# Computed mean nearest-neighbour distance, density and formation energy of crystals that contain lanthanum

Using PBEsol in the unnamed code, we calculated the mean nearest-neighbour distance, density and formation energy of 12 crystals that contain lanthanum, which the table below summarizes.

<table>
<tr><th>crystal</th><th>mean nearest-neighbour distance (Å)</th><th>density (g/cm³)</th><th>formation energy (eV/atom)</th></tr>
<tr><td>La6MgSi (P4/mmm)</td><td>3.37</td><td>6.284</td><td>-0.171</td></tr>
<tr><td>La3Au4 (R-3)</td><td>2.99</td><td>11.587</td><td>-0.797</td></tr>
<tr><td>La3Ag3AuSn4 (Cm)</td><td>2.89</td><td>8.758</td><td>-0.676</td></tr>
<tr><td>La2InNi2 (P4/mbm)</td><td>2.78</td><td>7.856</td><td>-0.434</td></tr>
<tr><td>LaYPt4Sn4 (P4mm)</td><td>2.76</td><td>11.267</td><td>-0.846</td></tr>
<tr><td>LaYPt4Ge4 (P4mm)</td><td>2.63</td><td>11.586</td><td>-0.951</td></tr>
<tr><td>La2Mn3Ir3Ge4 (P2/m)</td><td>2.59</td><td>10.782</td><td>-0.495</td></tr>
<tr><td>La2BeAs2Te (P-6m2)</td><td>2.57</td><td>4.765</td><td>-0.831</td></tr>
<tr><td>La2NiSiS6 (P4/mmm)</td><td>2.43</td><td>4.988</td><td>-1.208</td></tr>
<tr><td>Ba2LaTaO6 (P4/mmm)</td><td>2.26</td><td>7.019</td><td>-2.899</td></tr>
<tr><td>LaTiO3 (Pnma)</td><td>2.09</td><td>6.484</td><td>-3.326</td></tr>
<tr><td>LaNbO4 (P2_1)</td><td>2.00</td><td>6.327</td><td>-3.128</td></tr>
</table>

Where the mean nearest-neighbour distance is larger, the formation energy is usually higher too. The trend does not hold for La3Au4 and La2InNi2. Although the mean nearest-neighbour distance of La3Au4 is larger (2.99 Å compared with 2.78 Å), its formation energy is lower, at -0.797 eV/atom against -0.434 eV/atom. The mean nearest-neighbour distance spans from 2.00 Å for LaNbO4 to 3.37 Å for La6MgSi.